# Computed minimum direct gap and surface energy for films that contain aluminium

This table gathers minimum direct gap and surface energy for 17 films that contain aluminium. All of them came from PBEsol calculations run in Quantum ESPRESSO.

```json
[
  {"crystal": "Y2ScAlN4(11-20)", "crystal structure": "R3m", "film": "4.9 Å", "minimum direct gap (eV)": 0.3, "surface energy (J/m²)": 2.5},
  {"crystal": "AlGaInSb3(010)", "crystal structure": "Imm2", "film": "8.9 Å", "minimum direct gap (eV)": 0.6, "surface energy (J/m²)": 0.5},
  {"crystal": "AlIn4SbP4(100)", "crystal structure": "I-4", "film": "9.3 Å", "minimum direct gap (eV)": 1.0, "surface energy (J/m²)": 0.8},
  {"crystal": "Al3Ga2InAs6(010)", "crystal structure": "Cm", "film": "12.2 Å", "minimum direct gap (eV)": 1.2, "surface energy (J/m²)": 0.7},
  {"crystal": "AlGa4N5(100)", "crystal structure": "I-4", "film": "3.5 Å", "minimum direct gap (eV)": 1.2, "surface energy (J/m²)": 2.8},
  {"crystal": "AlAs(11-20)", "crystal structure": "wurtzite", "film": "6.0 Å", "minimum direct gap (eV)": 1.3, "surface energy (J/m²)": 0.8},
  {"crystal": "AlGaBP3(010)", "crystal structure": "Imm2", "film": "3.6 Å", "minimum direct gap (eV)": 1.5, "surface energy (J/m²)": 0.7},
  {"crystal": "Al2GaAs2P(100)", "crystal structure": "Imm2", "film": "7.9 Å", "minimum direct gap (eV)": 1.5, "surface energy (J/m²)": 0.8},
  {"crystal": "AlInAsP(11-20)", "crystal structure": "R3m", "film": "8.1 Å", "minimum direct gap (eV)": 1.5, "surface energy (J/m²)": 0.6},
  {"crystal": "AlGa4AsP4(100)", "crystal structure": "Imm2", "film": "7.8 Å", "minimum direct gap (eV)": 1.6, "surface energy (J/m²)": 0.9},
  {"crystal": "AlP(110)", "crystal structure": "zinc blende", "film": "11.6 Å", "minimum direct gap (eV)": 1.6, "surface energy (J/m²)": 1.0},
  {"crystal": "Al2Ga2SbAs3(11-20)", "crystal structure": "R3m", "film": "4.1 Å", "minimum direct gap (eV)": 1.6, "surface energy (J/m²)": 0.6},
  {"crystal": "Al2SbP(11-20)", "crystal structure": "P3m1", "film": "4.1 Å", "minimum direct gap (eV)": 1.8, "surface energy (J/m²)": 0.5},
  {"crystal": "Ga3AlN4(010)", "crystal structure": "Cm", "film": "6.3 Å", "minimum direct gap (eV)": 2.1, "surface energy (J/m²)": 2.0},
  {"crystal": "AlGaAsN(11-20)", "crystal structure": "P3m1", "film": "3.5 Å", "minimum direct gap (eV)": 2.2, "surface energy (J/m²)": 0.2},
  {"crystal": "AlN(001)", "crystal structure": "rock salt", "film": "14.2 Å", "minimum direct gap (eV)": 3.4, "surface energy (J/m²)": 1.6},
  {"crystal": "Li4TaAlO6(010)", "crystal structure": "Amm2", "film": "10.3 Å", "minimum direct gap (eV)": 3.5, "surface energy (J/m²)": 0.5}
]
```

The surface energy ranged from 0.2 J/m² for AlGaAsN(11-20) to 2.8 J/m² for AlGa4N5(100). Knowing the minimum direct gap of a crystal here said little about its surface energy. The 5 crystals that contain nitrogen had a mean surface energy of 1.8 J/m², the rest one of 0.7 J/m².